Point defects in crystals that contain oxygen, defect formation energy and maximum shift of a host atom

The table below lists 6 point defects in crystals that contain oxygen with their defect formation energy and maximum shift of a host atom. All values were calculated with PET-OMat-S in UPET.

```
crystal    crystal structure                                            defect  defect formation energy (eV)  max. shift of a host atom (Å)
ZrHfSi2O8              I-4m2                 Li interstitial, cell of 37 atoms                         −0.64                            0.1
MgZnSn2O6                 R3               Sn-on-Zn antisite, cell of 40 atoms                          1.65                            0.2
ZrTiPb2O6               P4mm                 Ti interstitial, cell of 31 atoms                          1.88                            1.6
LaYTa2O8                  C2  Y-on-Ta antisite (site 1 of 2), cell of 24 atoms                          3.85                            0.3
LiIO3                   P6_3                      Li vacancy, cell of 29 atoms                          4.33                            0.5
SiO2                      C2        Si vacancy (site 1 of 3), cell of 23 atoms                         15.41                            0.7
```

On the whole, a higher defect formation energy tends to come with a larger maximum shift of a host atom. This does not hold for the Li vacancy in LiIO3 and the Ti interstitial in ZrTiPb2O6. The defect formation energy of the Li vacancy in LiIO3 is higher (4.33 eV against 1.88 eV), but its maximum shift of a host atom of 0.5 Å is smaller than the 1.6 Å of the Ti interstitial in ZrTiPb2O6. Of all crystals here, the Li interstitial in ZrHfSi2O8 comes out with the smallest maximum shift of a host atom, 0.1 Å. At the other end is the Ti interstitial in ZrTiPb2O6, with 1.6 Å.